## Calculated maximum shift of a host atom and outward shift of the neighbours of point defects in crystals that contain antimony

The table below lists the maximum shift of a host atom and outward shift of the neighbours of 7 point defects in crystals that contain antimony, as calculated with PBE+D3(BJ) in SIESTA 5.4.2.

| crystal | crystal structure | defect | max. shift of a host atom (Å) | mean outward shift of neighbours (Å) |
|---|---|---|---|---|
| BiSbTe3 | – | Bi-on-Sb antisite, sheet, cell of 20 atoms | 0.072 | 0.052 |
| Bi3SbTe4Se2 | R3m | Se vacancy (site 2 of 2), cell of 29 atoms | 0.182 | −0.179 |
| In3SbP2 | P3m1 | P-on-Sb antisite, cell of 24 atoms | 0.222 | −0.179 |
| AlSb | zinc blende | Al vacancy, cell of 31 atoms | 0.284 | −0.284 |
| SbSI | Pnma | Sb vacancy, cell of 23 atoms | 0.302 | −0.007 |
| InAlSb2 | I-42d | In vacancy, cell of 31 atoms | 0.401 | −0.387 |
| AlIn2Sb3 | P3m1 | Sb vacancy (next to 3 Al and 1 In), cell of 23 atoms | 1.636 | −0.441 |

The maximum shift of a host atom is largest for the Sb vacancy in AlIn2Sb3, with 1.636 Å, and smallest for the Bi-on-Sb antisite in BiSbTe3, with 0.072 Å. As a rule, those crystals whose maximum shift of a host atom is larger have an outward shift of the neighbours that is smaller. Not every crystal fits. The Sb vacancy in SbSI has a larger maximum shift of a host atom than the Se vacancy in Bi3SbTe4Se2 (0.302 Å against 0.182 Å), but a larger outward shift of the neighbours (−0.007 Å against −0.179 Å).